# Crystals of three elements and their calculated Fermi velocity and density of states near the Fermi level

Calculations with TPSS in VASP have given us the Fermi velocity and density of states near the Fermi level of 11 crystals of three elements, which are set out in the table below. Before these calculations, the crystal structures had been relaxed with PBEsol. The mean atomic mass in the table is not a result of the calculations but follows directly from the formula.

| crystal | mean Fermi velocity (×10⁵ m/s) | DOS within 0.2 eV of the Fermi level (states/eV per atom) | mean atomic mass (u) |
|---|---|---|---|
| Ti2CoCu (Pm) | 2.347 | 0.931 | 54.55 |
| V2CrFe (P4/mmm) | 2.640 | 0.531 | 52.43 |
| Sc2ZnPb (P4/mmm) | 3.176 | 0.629 | 90.62 |
| NbAgP2 (R-3m) | 3.571 | 0.363 | 65.68 |
| NbMoN2 (P-6m2) | 3.909 | 0.474 | 54.22 |
| TiRh2W (P4/mmm) | 3.940 | 0.870 | 109.38 |
| TiTaAl2 (I4/mmm) | 4.355 | 0.612 | 70.70 |
| CaLiPb2 (F-43m) | 6.171 | 0.437 | 115.35 |
| InCuPt2 (P4/mmm) | 6.282 | 0.260 | 142.13 |
| Hg2AsBr (P3m1) | 6.863 | 0.274 | 139.00 |
| AlPN2 (P-4m2) | 8.337 | 0.235 | 21.49 |

Of all the entries, AlPN2 shows the highest Fermi velocity, namely 8.337 ×10⁵ m/s, and Ti2CoCu the lowest, namely 2.347 ×10⁵ m/s. The table suggests that a higher density of states near the Fermi level goes, more often than not, with a lower Fermi velocity. The comparison between TiRh2W and V2CrFe runs the other way. Although the density of states near the Fermi level of TiRh2W is higher, at 0.870 states/eV per atom against 0.531 states/eV per atom, its Fermi velocity is higher, at 3.940 ×10⁵ m/s against 2.640 ×10⁵ m/s.